The density of states near the Fermi level and maximum atomic spin moment of crystals that contain niobium

Calculations with PBEsol in SIESTA 5.4.2 yield the density of states near the Fermi level and maximum atomic spin moment for 6 crystals that contain niobium. These values make up the table.

| crystal | structure | DOS within 0.2 eV of the Fermi level (states/eV per atom) | max. spin moment of an atom (μB) |
|---|---|---|---|
| TaNbCo4 | F-43m | 1.51 | 0.193 |
| TiNbO4 | I-4m2 | 0.60 | 0.302 |
| NbCr4C5 | R-3m | 0.68 | 1.365 |
| NbVO4 | Cmmm | 0.58 | 1.458 |
| NbMnAs2 | P-3m1 | 0.63 | 2.290 |
| Ba2NbFeO6 | P4/mmm | 0.24 | 3.445 |

The density of states near the Fermi level ranges from 0.24 states/eV per atom for Ba2NbFeO6 to 1.51 states/eV per atom for TaNbCo4. The maximum atomic spin moment mostly falls as the density of states near the Fermi level rises. Compare NbCr4C5 with TiNbO4. The density of states near the Fermi level is 0.68 states/eV per atom for NbCr4C5 and 0.60 states/eV per atom for TiNbO4. The maximum atomic spin moment, however, is 1.365 μB for NbCr4C5 and 0.302 μB for TiNbO4, so it is larger for NbCr4C5. For the 3 crystals that contain oxygen, the mean density of states near the Fermi level is 0.47 states/eV per atom. It is 0.94 states/eV per atom for all other crystals.